**Calculated bulk modulus, elastic constant C11 and formation energy of crystals that contain indium**

Each row of the table corresponds to one of 8 crystals that contain indium and gives its bulk modulus, elastic constant C11 and formation energy. The values were calculated with SG4 using VASP.

| crystal | structure | bulk modulus (GPa) | C11 (GPa) | formation energy (eV/atom) |
|---|---|---|---|---|
| Ga2In5Sb7 | R3m | 45 | 75 | −0.011 |
| InSb | zinc blende | 43 | 61 | −0.014 |
| In4GeSb2Te | I-42m | 43 | 59 | −0.031 |
| Ga2In5N7 | R3m | 144 | 233 | −0.037 |
| Ga3InSb4 | P-43m | 49 | 73 | −0.046 |
| Ga2In5As7 | R3m | 59 | 99 | −0.155 |
| InCdAsTe | R3m | 47 | 75 | −0.203 |
| InCu2BSe4 | I-4 | 79 | 104 | −0.221 |

The elastic constant C11 ranges from 59 GPa for In4GeSb2Te up to 233 GPa for Ga2In5N7. The elastic constants C11 and bulk moduli in the table broadly rise together, so that a crystal with a higher elastic constant C11 usually also has a higher bulk modulus. Set against Ga3InSb4, Ga2In5Sb7 breaks the pattern: with 75 GPa its elastic constant C11 is higher than the 73 GPa of Ga3InSb4, but with 45 GPa its bulk modulus is lower than the 49 GPa of Ga3InSb4. Splitting the table into the 4 crystals that contain antimony and all others gives mean elastic constants C11 of 67 GPa and 128 GPa, respectively.